The table below lists the change in volume per atom and distance to the site's neighbours of 10 point defects in crystals that contain copper. All values were calculated with r2SCAN in VASP.

```
crystal  crystal structure                      defect  change in volume (%)  mean distance to neighbours (Å)
CsCu4S3             P4/mmm                    8.33% Cl                 2.659                             2.82
CuAg2Sn                 Pm                    12.5% Au                 1.130                             2.92
Al2Cu               I4/mcm                      25% Cd                 8.374                             2.70
CuPN2                I-42d                      25% Mo                 6.918                             1.94
Cu                     fcc  Al-doped, cell of 27 atoms                 0.949                             2.55
CuAg                P4/nmm                    6.25% Cd                 2.050                             2.77
Cu3SbS4              I-42m  Ge-doped, cell of 32 atoms                -1.989                             2.27
CuPd             CsCl type                    12.5% Pt                 2.174                             2.65
CuAsS                 Pnma                      25% Zn                 2.442                             2.40
CuSn             NiAs type  Sb-doped, cell of 32 atoms                 0.209                             2.69
```

No consistent pattern links the change in volume per atom to the distance to the site's neighbours here. Of the crystals in the table, CuAg2Sn with 12.5% Au has the largest distance to the site's neighbours, at 2.92 Å, and CuPN2 with 25% Mo has the smallest, at 1.94 Å.